## Computed Poisson's ratio, Grüneisen parameter, heat capacity at 300 K and mean nearest-neighbour distance of crystals of space group P2_13

This entry records Poisson's ratio, Grüneisen parameter, heat capacity at 300 K and mean nearest-neighbour distance of 14 crystals of space group P2_13. The values were calculated with PBEsol, using VASP 6.6.1.

| crystal | Poisson's ratio | Grüneisen parameter at 300 K | isobaric heat capacity at 300 K (J/(K·mol of atoms)) | mean nearest-neighbour distance (Å) |
|---|---|---|---|---|
| HfSO | 0.323 | 1.018 | 20.72 | 2.2243 |
| FeSi | 0.243 | 1.565 | 20.74 | 2.2607 |
| SnSO | 0.416 | 1.225 | 21.58 | 2.2965 |
| CoSbS | 0.221 | 1.472 | 22.57 | 2.3545 |
| PdAsS | 0.340 | 1.317 | 23.51 | 2.3557 |
| ReSi | 0.329 | 1.825 | 22.54 | 2.3981 |
| IrAsSe | 0.248 | 1.453 | 23.12 | 2.4527 |
| IrSbS | 0.254 | 1.449 | 22.74 | 2.4606 |
| NiBiSe | 0.299 | 1.657 | 24.71 | 2.5088 |
| AlPd | 0.312 | 1.971 | 23.30 | 2.5481 |
| IrSbSe | 0.256 | 1.470 | 23.65 | 2.5582 |
| GaPt | 0.359 | 2.615 | 24.78 | 2.5910 |
| AlPt | 0.323 | 2.153 | 23.21 | 2.5962 |
| IrSbTe | 0.248 | 1.486 | 23.95 | 2.6478 |

- The mean nearest-neighbour distance ranged from 2.2243 Å for HfSO to 2.6478 Å for IrSbTe.
- On the whole, a larger mean nearest-neighbour distance went with a higher heat capacity at 300 K in this table.
- AlPt and NiBiSe did not fit the tendency. AlPt had the larger mean nearest-neighbour distance, 2.5962 Å against 2.5088 Å, and still the lower heat capacity at 300 K, 23.21 J/(K·mol of atoms) against 24.71 J/(K·mol of atoms).